## Crystals of space group P-62m: transverse speed of sound, elastic constant C12, elastic constant C13 and elastic constant C33

For 9 crystals of space group P-62m, we calculated the transverse speed of sound, elastic constant C12, elastic constant C13 and elastic constant C33 with MACE-MPA-0 in MACE 0.3.16, and the results are listed in the table.

| crystal | transverse speed of sound (km/s) | C12 (GPa) | C13 (GPa) | C33 (GPa) |
|---|---|---|---|---|
| LaInAu | 1.7 | 38.16 | 57.9 | 92 |
| Hf3Sb2S3 | 2.1 | 62.43 | 40.3 | 101 |
| Hf3Bi2S3 | 1.8 | 66.02 | 50.2 | 61 |
| Hf3As2S3 | 2.0 | 82.34 | 37.4 | 130 |
| ZrZnSi | 3.1 | 87.11 | 82.9 | 206 |
| Ti3V3Si2Ge | 3.8 | 101.95 | 102.4 | 212 |
| FeNiSb | 1.6 | 104.02 | 83.0 | 164 |
| CoMoSi | 3.6 | 159.21 | 238.4 | 350 |
| CoMoB | 3.9 | 214.99 | 296.4 | 431 |

As a rule, the crystals with a higher elastic constant C12 also have a higher elastic constant C33, though the rule is not strict. A counterexample is Hf3Bi2S3, which has a higher elastic constant C12 than LaInAu (66.02 GPa against 38.16 GPa) and still an elastic constant C33 that is lower (61 GPa against 92 GPa). The elastic constant C12 runs from 38.16 GPa for LaInAu up to 214.99 GPa for CoMoB. The series Hf3As2S3 82.34 GPa, Hf3Sb2S3 62.43 GPa, Hf3Bi2S3 66.02 GPa changes one element within its group, and the elastic constant C12 goes up at some steps and down at others.